Calculated values of the band gap and mean nearest-neighbour distance are presented for 13 crystals of space group I-42m. The calculations were carried out with VASP at the LDA level. Values of the mean atomic mass are derived from the formula rather than from the calculations.

```
crystal,mean atomic mass (u),band gap (eV),mean nearest-neighbour distance (Å)
GaIn3Te4,116,0.0,2.8567
Mg2GaAgTe4,92,1.2,2.6620
AlGa3Sb4,90,0.4,2.6262
NbGa4Fe2WGe4,80,0.0,2.5049
Al3GaSb4,80,0.7,2.6395
ZrHfO4,56,4.1,2.0569
TiCu4S4,48,1.4,2.2617
LaLuAl2O6,46,3.7,1.9723
LuYAl2O6,41,3.7,1.9386
Zn2AlAgO4,41,0.3,1.8746
Zr3TiO8,37,3.4,1.9712
Si7Ge,34,0.4,2.3473
Si7C,26,0.3,2.0808
```

The largest mean nearest-neighbour distance in the table belongs to GaIn3Te4 (2.8567 Å), and the smallest to Zn2AlAgO4 (1.8746 Å). In broad terms, the mean nearest-neighbour distance tends to be larger where the mean atomic mass is higher. Comparing LaLuAl2O6 with Si7Ge illustrates a departure from the trend. With a mean atomic mass of 46 u against 34 u, LaLuAl2O6 might be expected to follow the pattern, yet its mean nearest-neighbour distance of 1.9723 Å is smaller than the 2.3473 Å found for Si7Ge.